**Table of Debye temperature, volume per atom and Young's modulus for crystals that contain germanium**

This table contains 12 crystals that contain germanium. Their Debye temperature, volume per atom and Young's modulus were computed with PET-MAD-S 1.6 in UPET.

```json
[
  {"crystal": "Ge3Sb4", "structure": "P6_3/m", "elastic Debye temperature (K)": 141.95, "volume per atom (Å³)": 34.02, "Young's modulus (GPa)": 25.1},
  {"crystal": "GeSn", "structure": "Pmma", "elastic Debye temperature (K)": 231.51, "volume per atom (Å³)": 29.11, "Young's modulus (GPa)": 64.4},
  {"crystal": "ZrGe", "structure": "rock salt", "elastic Debye temperature (K)": 274.78, "volume per atom (Å³)": 20.40, "Young's modulus (GPa)": 91.4},
  {"crystal": "NbGe", "structure": "rock salt", "elastic Debye temperature (K)": 286.97, "volume per atom (Å³)": 17.99, "Young's modulus (GPa)": 104.5},
  {"crystal": "Si5Ge5SnC", "structure": "Pm", "elastic Debye temperature (K)": 401.14, "volume per atom (Å³)": 20.31, "Young's modulus (GPa)": 120.1},
  {"crystal": "YAgGe", "structure": "P-62m", "elastic Debye temperature (K)": 314.65, "volume per atom (Å³)": 20.66, "Young's modulus (GPa)": 123.4},
  {"crystal": "Ta2GeC", "structure": "R-3m", "elastic Debye temperature (K)": 309.03, "volume per atom (Å³)": 14.24, "Young's modulus (GPa)": 173.8},
  {"crystal": "Si5GePbC5", "structure": "Cm", "elastic Debye temperature (K)": 637.70, "volume per atom (Å³)": 13.05, "Young's modulus (GPa)": 258.1},
  {"crystal": "TaNb2Ge6", "structure": "C222", "elastic Debye temperature (K)": 460.72, "volume per atom (Å³)": 16.07, "Young's modulus (GPa)": 272.2},
  {"crystal": "W2MoSi3Ge3", "structure": "Cm", "elastic Debye temperature (K)": 528.86, "volume per atom (Å³)": 14.16, "Young's modulus (GPa)": 358.1},
  {"crystal": "Ge5SnN8", "structure": "R-3m", "elastic Debye temperature (K)": 721.05, "volume per atom (Å³)": 10.46, "Young's modulus (GPa)": 375.1},
  {"crystal": "SiGe5N8", "structure": "R-3m", "elastic Debye temperature (K)": 835.23, "volume per atom (Å³)": 9.57, "Young's modulus (GPa)": 436.3}
]
```

- A general tendency is observed for the Debye temperature and the Young's modulus to rise together.
- One departure is seen for Si5Ge5SnC, whose Debye temperature of 401.14 K is higher than the 309.03 K of Ta2GeC, while its Young's modulus of 120.1 GPa is lower than the 173.8 GPa of Ta2GeC.
- Averaged over the 4 crystals that contain silicon, the Young's modulus is 293.2 GPa, compared with 153.7 GPa for the rest of the table.

Whether each of these crystals can actually be made is not established by such calculations. Some of them are known only on paper.